### Point defects in crystals that contain gallium: maximum atomic spin moment and gap between filled and empty levels

The table below lists the maximum atomic spin moment and gap between filled and empty levels of 10 point defects in crystals that contain gallium, all calculated with mBJ in VASP. Before these calculations, all structures had been relaxed with r2SCAN.

| crystal | crystal structure | defect | max. spin moment of an atom (μB) | gap between filled and empty levels (eV) |
|---|---|---|---|---|
| GaInN2 | I-42d | Ga vacancy, cell of 31 atoms | 0.54 | 0.049 |
| GaCuW2O8 | P2 | 12.5% N | 0.78 | 2.053 |
| Al2Ga2SiO8 | Cm | 12.5% N | 0.60 | 3.353 |
| Al2Ga3N5 | I-4m2 | 25% Zn | 0.18 | 0.000 |
| AgGaS2 | I-42d | 25% Pt | 0.58 | 0.568 |
| GaF3 | R-3c | Hg-doped, cell of 32 atoms | 0.28 | 0.000 |
| Al2Ga2InN5 | R3m | N vacancy (next to 3 Ga and 1 In), cell of 29 atoms | 0.10 | 0.000 |
| Al2GaN3 | Cm | Al vacancy (site 4 of 4), cell of 35 atoms | 0.55 | 0.764 |
| AlGa5N6 | P31m | 5.56% C | 0.32 | 0.000 |
| Al5GaN6 | P3m1 | 5.56% C | 0.36 | 0.000 |

On the whole, a larger gap between filled and empty levels goes along with a larger maximum atomic spin moment in this set. The trend breaks for Al2Ga2SiO8 with 12.5% N relative to GaCuW2O8 with 12.5% N, where a larger gap between filled and empty levels (3.353 eV rather than 2.053 eV) comes with a maximum atomic spin moment that is smaller, namely 0.60 μB rather than 0.78 μB. Splitting the table, the 6 crystals that contain nitrogen come to a mean gap between filled and empty levels of 0.136 eV, and the others to 1.494 eV.